Calculations with LDA in VASP 6.6.1 gave the outward shift of the neighbours, defect formation energy and maximum shift of a host atom of 13 point defects in crystals that contain magnesium, which are collected in the table below.

| crystal | crystal structure | defect | mean outward shift of neighbours (Å) | defect formation energy (eV) | max. shift of a host atom (Å) |
|---|---|---|---|---|---|
| Mg2Sn | antifluorite | Mg vacancy, cell of 23 atoms | -0.025 | 1.3 | 0.063 |
| MgHgSe2 | P3m1 | Se-on-Hg antisite, cell of 36 atoms | 0.059 | 1.8 | 0.109 |
| MgGeN2 | Pna2_1 | N vacancy (site 1 of 2), cell of 31 atoms | -0.021 | 3.8 | 0.113 |
| Mg2ZnO3 | P2_1/m | Zn vacancy, cell of 23 atoms | 0.093 | 5.6 | 0.125 |
| Mg3Zn5O8 | Amm2 | Zn vacancy (site 1 of 3), cell of 31 atoms | 0.172 | 6.1 | 0.188 |
| Mg7ZnO8 | Cmmm | Mg vacancy (site 3 of 3), cell of 31 atoms | 0.141 | 8.1 | 0.204 |
| Mg4CdCuO6 | P2/m | O vacancy (site 4 of 4), cell of 23 atoms | 0.175 | 5.3 | 0.224 |
| SrMg4Ti | P-6m2 | Sr vacancy, cell of 35 atoms | -0.054 | 1.9 | 0.319 |
| Mg3Zn2CdO6 | P3m1 | Zn vacancy (site 1 of 2), cell of 35 atoms | 0.321 | 5.9 | 0.339 |
| MgSn2O4 | Imma | Sn-on-Mg antisite, cell of 28 atoms | 0.291 | 3.7 | 0.392 |
| MgZn4CdO6 | R3 | Zn vacancy (site 1 of 2), cell of 23 atoms | 0.337 | 5.9 | 0.424 |
| MgSn2Br6 | P-31m | Br vacancy, cell of 26 atoms | -0.215 | 2.8 | 0.470 |
| Mg17Al6Tl6 | C2 | Mg vacancy (site 2 of 9), cell of 28 atoms | -0.046 | 0.4 | 0.499 |

Crystals with a larger outward shift of the neighbours tended to have a higher defect formation energy as well. This tendency did not hold for the Mg vacancy in Mg2Sn and the Br vacancy in MgSn2Br6. Although the Mg vacancy in Mg2Sn had the larger outward shift of the neighbours (-0.025 Å against -0.215 Å), its defect formation energy of 1.3 eV was lower than the 2.8 eV of the Br vacancy in MgSn2Br6. A further exception was the Sn-on-Mg antisite in MgSn2O4: its outward shift of the neighbours of 0.291 Å was larger than that of the Zn vacancy in Mg2ZnO3 (0.093 Å), yet its defect formation energy (3.7 eV) was lower than the 5.6 eV found for the Zn vacancy in Mg2ZnO3. The defect formation energy ranged from 0.4 eV for the Mg vacancy in Mg17Al6Tl6 to 8.1 eV for the Mg vacancy in Mg7ZnO8. All defects were treated as neutral, and their energies referred to atoms exchanged with the pure elements.